We calculated the elastic constant C33 and mean nearest-neighbour distance of 9 crystals that contain vanadium with PBEsol. The calculations were run in the unnamed plane-wave code. The results are in the table.

```
crystal       structure  C33 (GPa)  mean nearest-neighbour distance (Å)
VWCN               P3m1      907.8                               2.1161
Ta2VN3              P-6      668.9                               2.0438
TaVN               P3m1      458.4                               2.0494
HfTaV2Ge2          P4mm      358.2                               2.5900
NbVPC               R3m      342.3                               2.1957
V7Ni             I4/mmm      312.0                               2.5134
TaVAl6           P4/mmm      281.7                               2.6777
Li4TaV2BiO12         R3      218.6                               1.8670
Sr3V2O8            R-3m      214.5                               1.8784
```

We see no clear link between the elastic constant C33 and the mean nearest-neighbour distance here. The elastic constant C33 is highest for VWCN, at 907.8 GPa. It is lowest for Sr3V2O8, at 214.5 GPa. The mean elastic constant C33 is 678.4 GPa for the 3 crystals that contain nitrogen. It is 287.9 GPa for the other crystals. Calculations of this kind do not tell us if each crystal can be made. Some of these crystals are only known on paper.